**Crystals of four elements: minimum direct gap, mean nearest-neighbour distance, effective electron mass and formation energy**

For 15 crystals of four elements, minimum direct gap, mean nearest-neighbour distance, effective electron mass and formation energy were calculated with PBE in the unnamed code and are tabulated below.

| crystal | minimum direct gap (eV) | mean nearest-neighbour distance (Å) | electron mass (mₑ) | formation energy (eV/atom) |
|---|---|---|---|---|
| GePb3TeSe3 (Cm) | 0.24 | 2.84 | 0.15 | -0.4204 |
| Al3Ga3Sb2As4 (Cm) | 0.46 | 2.51 | 0.05 | -0.3144 |
| Cs2SnI3Br3 (Fmm2) | 0.58 | 3.07 | 0.35 | -1.2005 |
| Ca2Zn3Te3Se2 (R3m) | 0.59 | 2.71 | 0.14 | -0.8973 |
| Cs2AlCuCl6 (Fm-3m) | 0.64 | 2.66 | 0.30 | -1.4935 |
| Mg3CdHgSe5 (Imm2) | 1.12 | 2.62 | 0.13 | -0.9142 |
| MgZnSn4O10 (Amm2) | 1.43 | 2.04 | 0.24 | -1.6816 |
| SiGeSnN4 (P2_1/m) | 1.60 | 1.82 | 0.26 | -0.1723 |
| MgCd2WO6 (I4/m) | 1.76 | 2.02 | 0.32 | -1.7793 |
| AlGaIn2O6 (P-6m2) | 1.94 | 1.98 | 0.22 | -1.9583 |
| ScPb2SbO6 (P4/mmm) | 2.20 | 2.18 | 0.32 | -1.7737 |
| NaYZr2O6 (Fm-3m) | 2.48 | 2.23 | 0.53 | -2.8929 |
| CsLiCrO4 (F-43m) | 2.93 | 1.94 | 3.52 | -2.0894 |
| KLaZr2O6 (P4/mmm) | 3.27 | 2.24 | 0.62 | -3.1778 |
| Mg2SiGeO6 (R3) | 4.56 | 1.87 | 0.39 | -2.3858 |

The mean nearest-neighbour distance ranges from 1.82 Å for SiGeSnN4 to 3.07 Å for Cs2SnI3Br3. Where the mean nearest-neighbour distance is larger, the minimum direct gap is usually smaller. Compared with SiGeSnN4, KLaZr2O6 has a larger mean nearest-neighbour distance, 2.24 Å against 1.82 Å, but a larger minimum direct gap, 3.27 eV against 1.60 eV.